The table lists 12 lead-doped crystals. For each one it gives the substitution energy and density of states near the Fermi level. All values were calculated with r2SCAN in VASP 6.6.1.

```
crystal      crystal structure                      defect  substitution energy (eV)  DOS within 0.4 eV of the Fermi level (states/eV per atom)
HfTi2TaSi8                  Pm  Pb-doped, cell of 24 atoms                       6.0                                                      0.317
Nb2AlC                P6_3/mmc  Pb-doped, cell of 32 atoms                       1.3                                                      0.359
Ni2Pt2SiGe3                 Pm  Pb-doped, cell of 32 atoms                       4.5                                                      0.376
Zr7HfN8                   C2/m  Pb-doped, cell of 32 atoms                       6.9                                                      0.312
Nb6AlGa                   Pm-3  Pb-doped, cell of 32 atoms                       1.1                                                      1.151
In2Pt8As                P4/mmm  Pb-doped, cell of 44 atoms                       1.3                                                      0.415
Al3Rh2Ru                P4/mmm  Pb-doped, cell of 24 atoms                       3.7                                                      0.257
MgSc                 CsCl type  Pb-doped, cell of 32 atoms                      -1.3                                                      0.949
AuSb2                     Pa-3  Pb-doped, cell of 24 atoms                       0.0                                                      0.407
CaAl2              cubic Laves  Pb-doped, cell of 48 atoms                       0.2                                                      0.446
Ta3NbC4                   Cmmm  Pb-doped, cell of 32 atoms                       8.0                                                      0.318
ScTiN2                  P4/mmm  Pb-doped, cell of 32 atoms                       9.2                                                      0.323
```

As a rule, the substitution energy goes down as the density of states near the Fermi level goes up. It is a tendency, not a law. The tendency does not hold for Pb-doped ScTiN2 and Pb-doped Al3Rh2Ru. With 0.323 states/eV per atom against 0.257 states/eV per atom, Pb-doped ScTiN2 has the higher density of states near the Fermi level, but with 9.2 eV against 3.7 eV, its substitution energy is higher. Pb-doped ScTiN2 has the highest substitution energy in the table, at 9.2 eV. Pb-doped MgSc has the lowest, at -1.3 eV.

The defects are neutral. Their energies are for atoms exchanged with the pure elements.